The table holds the lattice parameter b, lattice parameter c, mean nearest-neighbour distance and density of 7 crystals of space group Fmmm that contain lead. All values are my own calculations with r2SCAN, run in VASP.

```
crystal,b (Å),c (Å),mean nearest-neighbour distance (Å),density (g/cm³)
In3Ru2Pb,9.168,9.179,2.7654,9.621
InRu2Pb3,9.279,9.477,2.8306,11.090
AgSnPb,9.941,10.446,3.0109,9.602
MgSnPb,10.003,10.462,3.0918,7.332
CdSnPb,10.346,10.874,3.1145,8.831
Pb2TeS,10.557,11.367,3.0819,8.174
Cs2Pb2Br3Cl3,11.615,11.892,3.1186,4.360
```

Cs2Pb2Br3Cl3 has the largest lattice parameter b in the table, 11.615 Å, and In3Ru2Pb the smallest, 9.168 Å. If I sort the table by lattice parameter c, it is also sorted by lattice parameter b, with no exception.